Point defects in crystals that contain arsenic: calculated density of states near the Fermi level, change in volume per atom and distance to the site's neighbours

The entries of the following table give the density of states near the Fermi level, change in volume per atom and distance to the site's neighbours of 10 point defects in crystals that contain arsenic, as computed with r2SCAN in VASP 6.6.1.

\begin{tabular}{lrrrrr}
\hline
crystal & crystal structure & defect & DOS within 0.4 eV of the Fermi level (states/eV per atom) & change in volume (\%) & mean distance to neighbours (Å) \\
\hline
BaRh2As2 & I4/mmm & 10\% Ru & 0.61 & 0.081 & 2.411 \\
MoAs & I4\_1md & 25\% P, +0.5\% biaxial strain in the (001) plane & 0.60 & -1.878 & 2.510 \\
BaRu2As2 & I4/mmm & 10\% Zn & 0.44 & -0.474 & 2.495 \\
BaCu2As2 & I4/mmm & Sb-doped, cell of 25 atoms & 0.43 & 1.717 & 2.649 \\
Mg4PbAs2P2 & P4/mmm & Ge-doped, cell of 36 atoms & 0.42 & 0.165 & 3.191 \\
AlInAs2 & P-3m1 & 5.56\% Sn & 0.32 & 1.688 & 2.982 \\
NbSiAs & P4/nmm & V-doped, cell of 24 atoms & 0.23 & -1.339 & 2.642 \\
Na5Cd2As3 & I4/mmm & 10\% Ba & 0.16 & 7.933 & 3.390 \\
YAs & rock salt & Te-doped, cell of 32 atoms & 0.12 & 1.133 & 3.039 \\
In4Sb2AsP & Cm & 12.5\% Si, +3\% biaxial strain in the (001) plane & 0.12 & -1.589 & 2.602 \\
\hline
\end{tabular}

On the whole, the distance to the site's neighbours follows the change in volume per atom, with crystals of larger change in volume per atom mostly showing a larger distance to the site's neighbours. A counterexample is provided by BaRh2As2 with 10% Ru, whose change in volume per atom of 0.081 % is larger than the -1.589 % of In4Sb2AsP with 12.5% Si, while its distance to the site's neighbours of 2.411 Å is smaller than that of In4Sb2AsP with 12.5% Si, which is 2.602 Å. At 3.390 Å, the distance to the site's neighbours of Na5Cd2As3 with 10% Ba is largest among these crystals, and at 2.411 Å, that of BaRh2As2 with 10% Ru is smallest. For the 3 crystals that contain barium, the distance to the site's neighbours averages 2.518 Å. The remaining entries average 2.908 Å.